Table of formation energy, density and volume per atom for crystals of space group Cmmm

For 11 crystals of space group Cmmm, I calculated the formation energy, density and volume per atom with PBEsol in VASP 6.6.1. The results are in the table below. The mean atomic mass follows from the formula alone and was not calculated.

| crystal | formation energy (eV/atom) | density (g/cm³) | mean atomic mass (u) | volume per atom (Å³) |
|---|---|---|---|---|
| RuPbSe4 | 0.076 | 6.808 | 104 | 25.4 |
| Al5Cu | -0.034 | 3.608 | 33 | 15.2 |
| LaCo4Ni | -0.047 | 8.674 | 72 | 13.8 |
| SrZn2 | -0.200 | 5.015 | 73 | 24.1 |
| Sn4SeS3 | -0.453 | 5.547 | 81 | 24.3 |
| Hf3TiSe8 | -0.906 | 7.747 | 101 | 21.7 |
| InAsO4 | -1.373 | 6.298 | 42 | 11.1 |
| YSc2GaN4 | -1.477 | 5.466 | 38 | 11.6 |
| Ti4CN3 | -1.720 | 5.394 | 31 | 9.4 |
| ZrTi3N4 | -1.911 | 6.054 | 36 | 10.0 |
| MgMnF4 | -2.906 | 3.592 | 26 | 12.0 |

There is a general tendency for the density to be higher where the mean atomic mass is higher. This does not hold for SrZn2 and ZrTi3N4. The mean atomic mass of SrZn2 is higher, at 73 u against 36 u, but its density is lower, at 5.015 g/cm³ against 6.054 g/cm³. Although the atoms of SrZn2 are heavier, it is the less dense of the two. Its volume per atom of 24.1 Å³, compared with 10.0 Å³ for ZrTi3N4, more than offsets the extra mass. LaCo4Ni and SrZn2 have nearly the same mean atomic mass (72 u and 73 u) but clearly different values of density (8.674 g/cm³ and 5.015 g/cm³). The density is highest for LaCo4Ni and lowest for MgMnF4, at 8.674 g/cm³ and 3.592 g/cm³.